## Effective hole mass, formation energy and density of crystals of space group P-3m1

Using the unnamed code with r2SCAN, the effective hole mass, formation energy and density were calculated for 14 crystals of space group P-3m1. The table below shows what came out. We should keep in mind that the mean atomic mass is not a calculated result. It is simply read off from the formula.

| crystal | mean atomic mass (u) | hole mass (mₑ) | formation energy (eV/atom) | density (g/cm³) |
|---|---|---|---|---|
| ScAl2GaO6 | 26.5 | 0.90 | -3.095 | 4.43 |
| ScAl2InO6 | 31.0 | 1.60 | -3.059 | 4.85 |
| La2ScAl3O9 | 36.5 | 0.81 | -3.447 | 5.83 |
| Ti3SnPb2O9 | 54.7 | 0.45 | -2.463 | 7.49 |
| LaGa2BiO6 | 58.3 | 2.42 | -2.171 | 7.01 |
| Zr3SnPb2O9 | 63.4 | 0.53 | -2.599 | 7.26 |
| Mg2SnSe3 | 67.4 | 0.36 | -1.064 | 4.88 |
| K3I2Cl | 67.8 | 1.27 | -1.947 | 2.83 |
| Mg2PbSe2S | 74.3 | 0.39 | -1.204 | 5.51 |
| SrPbO2 | 81.7 | 0.85 | -1.932 | 7.87 |
| CaCu2Te2 | 84.5 | 0.27 | -0.731 | 5.89 |
| MgPb2S3 | 89.1 | 0.25 | -0.964 | 6.28 |
| Cs2RbSn3I9 | 123.3 | 0.04 | -1.175 | 4.26 |
| HgPb2SeS2 | 126.3 | 0.53 | -0.462 | 8.23 |

If we compare the density with the mean atomic mass, no clear pattern appears. Knowing one of them here does not tell us much about the other. It helps to compare groups. Among the 6 crystals that contain lead, the density averages 7.11 g/cm³, whereas the remaining crystals average 5.00 g/cm³.